# Minimum direct gaps of crystals of space group P-3m1

We report here the minimum direct gaps of 10 crystals of space group P-3m1, as calculated at the LDA level in Quantum ESPRESSO 7.5. Unlike the other columns, the mean atomic mass is obtained from the formula rather than from the calculations.

```
crystal     mean atomic mass (u)  minimum direct gap (eV)
CaMg2Sb2                   66.44                    1.402
BaMg2As2                   67.16                    1.507
SrMg2Sb2                   75.95                    1.549
SrMg2As2                   57.21                    1.609
MgBe2As2                   38.43                    2.487
Sr3Ti2PbO9                 47.32                    2.785
Al2GaInO6                  33.45                    2.976
Ca5ZnO6                    30.15                    3.576
LaYO3                      55.16                    3.803
Y2O3                       45.16                    4.682
```

Crystals with a higher mean atomic mass generally have a smaller minimum direct gap. LaYO3 and MgBe2As2 depart from this pattern: with 55.16 u against 38.43 u, LaYO3 has the higher mean atomic mass, yet its minimum direct gap of 3.803 eV is larger than the 2.487 eV found for MgBe2As2. SrMg2Sb2 and CaMg2Sb2 likewise run against the trend, since SrMg2Sb2 has the higher mean atomic mass (75.95 u against 66.44 u) but a larger minimum direct gap (1.549 eV against 1.402 eV). At 4.682 eV, the minimum direct gap of Y2O3 is the largest in the set. The smallest value, 1.402 eV, belongs to CaMg2Sb2.